## A survey of crystals that contain oxygen: computed band gaps

Calculations with Quantum ESPRESSO at the LDA level supply the band gaps of the 10 crystals that contain oxygen assembled in the table. The structures had been optimised beforehand with r2SCAN, a different method from that of the present calculations. The column of mean atomic masses derives from the formulas and not from the calculations.

\begin{tabular}{lrrr}
\hline
crystal & structure & band gap (eV) & mean atomic mass (u) \\
\hline
BaPbO3 & cubic perovskite & 0.000 & 78.51 \\
KNbO3 & P4mm & 1.534 & 36.00 \\
SiO2 & P6\_3/mmc & 5.322 & 20.03 \\
MgGa2O4 & spinel & 3.314 & 32.54 \\
Ru3WO8 & Pmmm & 0.000 & 51.25 \\
TaSbO5 & P2/m & 0.825 & 54.67 \\
BaCaZr2O6 & Amm2 & 3.274 & 45.59 \\
SrHfAl2O6 & P4/mmm & 2.109 & 41.61 \\
BaHfSnPbO6 & P4mm & 2.372 & 73.77 \\
CdCO3 & R-3c & 2.630 & 34.48 \\
\hline
\end{tabular}

On the whole, the mean atomic mass and the band gap move in opposite directions: where the mean atomic mass is higher, the band gap is usually smaller. A counterexample is provided by BaCaZr2O6, whose mean atomic mass is higher than that of KNbO3 (45.59 u against 36.00 u) while its band gap is larger (3.274 eV against 1.534 eV). Band gaps obtained with LDA generally fall below the measured values.